Values of elastic constant C13, Debye temperature and lattice parameter a for 6 crystals with the rutile structure that contain oxygen are given below. They were calculated with UPET at the PET-MAD-S 1.6 level.

| crystal | C13 (GPa) | elastic Debye temperature (K) | a (Å) |
|---|---|---|---|
| SiO2 | 186.7 | 1194 | 4.1877 |
| TiO2 | 151.1 | 800 | 4.5984 |
| GeO2 | 168.5 | 763 | 4.4123 |
| SnO2 | 146.6 | 547 | 4.7553 |
| HfO2 | 156.0 | 489 | 4.8240 |
| NbO2 | 171.2 | 423 | 4.9296 |

NbO2 and SiO2 mark the two ends of the lattice parameter a range. The value is 4.9296 Å for NbO2 and 4.1877 Å for SiO2. The lattice parameter a and the Debye temperature tend to move in opposite directions in this table. The tendency does not hold for TiO2 and GeO2. Here TiO2 has the larger lattice parameter a, 4.5984 Å against 4.4123 Å, but a higher Debye temperature, 800 K against 763 K. Consider SiO2 4.1877 Å, GeO2 4.4123 Å, SnO2 4.7553 Å. Only one element differs, moving down a group, and the lattice parameter a rises throughout.